### Effective hole mass and minimum direct gap of crystals that contain yttrium

Listed are 12 crystals that contain yttrium with their effective hole mass and minimum direct gap, as calculated with PBE in GPAW. The calculations use structures relaxed earlier with PBEsol. Mean atomic mass is fixed by the formula and needs no calculation.

```
crystal,structure,hole mass (mₑ),mean atomic mass (u),minimum direct gap (eV)
YNbO4,I-4m2,2.85,41,2.43
Y2Ga3InN6,P31m,3.75,49,1.29
LuYAl2O6,R32,0.91,41,5.42
LaYAl2O6,R32,1.00,38,4.63
KYCd2Cl8,Cm,3.79,53,3.26
Y2GaBN4,P3m1,1.30,39,1.14
YAlGa2P4,Pm,0.98,47,1.18
Y2GaN3,P3m1,2.42,48,1.05
Li4YNbN4,P2/m,0.50,27,1.03
YScAlN3,Imm2,0.42,34,1.13
YNbO4,Cmmm,2.32,41,2.50
YTaO4,I-4m2,2.88,56,3.11
```

In most cases the effective hole mass is larger where the mean atomic mass is higher. Although the mean atomic mass of LuYAl2O6 is higher than that of LaYAl2O6 (41 u against 38 u), its effective hole mass is smaller (0.91 mₑ against 1.00 mₑ). The largest effective hole mass, 3.79 mₑ, belongs to KYCd2Cl8, the smallest, 0.42 mₑ, to YScAlN3.